### Point defects in crystals that contain oxygen: gap between filled and empty levels and maximum atomic spin moment

For this comparison I took 9 point defects in crystals that contain oxygen and calculated their gap between filled and empty levels and maximum atomic spin moment with PBEsol0, using the unnamed plane-wave code. The atomic positions and cells had been relaxed with r2SCAN before I ran these calculations.

| crystal | crystal structure | defect | gap between filled and empty levels (eV) | max. spin moment of an atom (μB) |
|---|---|---|---|---|
| ZrGeO4 | P4/nbm | Bi-doped, cell of 24 atoms | 1.66 | 0.14 |
| KNa2AsO4 | I-42m | Si-doped, cell of 32 atoms | 0.00 | 0.21 |
| MgO | rock salt | F interstitial, cell of 55 atoms | 4.43 | 0.66 |
| ZnSiO3 | Imm2 | 5.56% N | 3.08 | 0.55 |
| CrFeO3 | R-3 | Fe-on-Cr antisite, cell of 40 atoms | 3.35 | 3.94 |
| SiGeO4 | C2 | F interstitial, cell of 37 atoms | 3.21 | 0.51 |
| Li2O | antifluorite | H-doped, cell of 48 atoms | 0.00 | 0.02 |
| LuScSi2O7 | C2 | N-doped, cell of 33 atoms | 3.91 | 0.54 |
| Al3GaO6 | Cm | Cd-doped, cell of 40 atoms | 1.62 | 0.51 |

Crystals with a larger maximum atomic spin moment mostly turn out to have a larger gap between filled and empty levels as well. The tendency does not hold for Si-doped KNa2AsO4 compared with Bi-doped ZrGeO4. Although the maximum atomic spin moment of Si-doped KNa2AsO4 is larger (0.21 μB against 0.14 μB), its gap between filled and empty levels, 0.00 eV, is smaller than the 1.66 eV of Bi-doped ZrGeO4. The 3 crystals that contain silicon have a mean gap between filled and empty levels of 3.40 eV, the others one of 1.84 eV.